**Computed effective electron masses of crystals of space group P-6m2**

The table lists the effective electron masses of 7 crystals of space group P-6m2, calculated with r2SCAN in GPAW. We take the crystal structures from an earlier relaxation with PBE+D3(BJ). The mean atomic mass is not a result of the calculations but follows from the formula.

<table>
<tr><th>crystal</th><th>electron mass (mₑ)</th><th>mean atomic mass (u)</th></tr>
<tr><td>MoTeSe</td><td>0.71</td><td>100.8</td></tr>
<tr><td>WSeS</td><td>0.44</td><td>98.3</td></tr>
<tr><td>In2SeS</td><td>0.14</td><td>85.2</td></tr>
<tr><td>MoSeS</td><td>0.64</td><td>69.0</td></tr>
<tr><td>WMoS4</td><td>0.55</td><td>68.0</td></tr>
<tr><td>GaInS2</td><td>0.19</td><td>62.2</td></tr>
<tr><td>Al2SeS</td><td>0.83</td><td>41.2</td></tr>
</table>

The effective electron mass ranges from 0.14 mₑ for In2SeS to 0.83 mₑ for Al2SeS. The effective electron mass and the mean atomic mass show no clear relation in this table. We split the table: the 3 crystals that contain molybdenum average 0.63 mₑ in effective electron mass, the others 0.40 mₑ.